### Crystals of space group P4/nmm: minimum direct gaps

The table below gives the minimum direct gaps of 11 crystals of space group P4/nmm, calculated with mBJ in VASP. Keep in mind that the structures were not relaxed with the same method: the relaxation was done with PBEsol. The mean atomic mass follows from the formula of each crystal and was not calculated.

| crystal | mean atomic mass (u) | minimum direct gap (eV) |
|---|---|---|
| Na2AlH4ClO4 | 14.7 | 7.8 |
| LiBeAs | 30.3 | 1.9 |
| Na2InH4ClO4 | 22.0 | 6.3 |
| Na2ScH4ClO4 | 16.2 | 7.0 |
| KCdAs | 75.5 | 1.4 |
| TaVO5 | 44.6 | 2.8 |
| BaIF | 94.4 | 4.9 |
| Na2GaH4ClO4 | 18.3 | 7.5 |
| NaLiO | 15.3 | 6.2 |
| LiBeSb | 45.9 | 1.1 |
| Na2BH4ClO4 | 13.4 | 8.2 |

Compare mean atomic mass and minimum direct gap and you find that the higher the mean atomic mass, the smaller the minimum direct gap, in most but not all cases. A counterexample is BaIF, which has a higher mean atomic mass than LiBeAs (94.4 u against 30.3 u) and still a minimum direct gap that is larger (4.9 eV against 1.9 eV). Look also at Na2GaH4ClO4 and NaLiO. The mean atomic mass is higher for Na2GaH4ClO4, with 18.3 u against 15.3 u for NaLiO. The minimum direct gap of Na2GaH4ClO4, however, is larger: 7.5 eV for Na2GaH4ClO4 against 6.2 eV for NaLiO.